Below are 12 crystals of space group P6/mmm with their mean nearest-neighbour distance and density. The values were calculated with PET-OMat-S, using UPET 0.3.1. For completeness: the mean atomic mass is derived from the formula alone.

```
crystal,mean nearest-neighbour distance (Å),density (g/cm³),mean atomic mass (u)
FeGe,2.48,7.405,64.24
LaZn3Pb2,3.05,8.325,124.91
Al,2.70,2.625,26.98
EuYAl6Ru4,2.66,6.341,67.25
GdCo3B2,2.23,8.981,59.28
GdNi5,2.49,9.152,75.12
HfB2,2.05,11.129,66.70
CsC8,1.66,2.853,25.44
InBi2,3.27,9.148,177.59
NaSb3O9,2.03,4.594,40.94
ScB2,2.05,3.663,22.19
RhSn,2.73,9.191,110.81
```

The mean nearest-neighbour distance ranges from 1.66 Å for CsC8 to 3.27 Å for InBi2. In most cases, the crystal with the higher mean atomic mass also has the larger mean nearest-neighbour distance. An exception is HfB2: its mean atomic mass is higher than that of Al (66.70 u against 26.98 u), yet its mean nearest-neighbour distance is smaller (2.05 Å against 2.70 Å).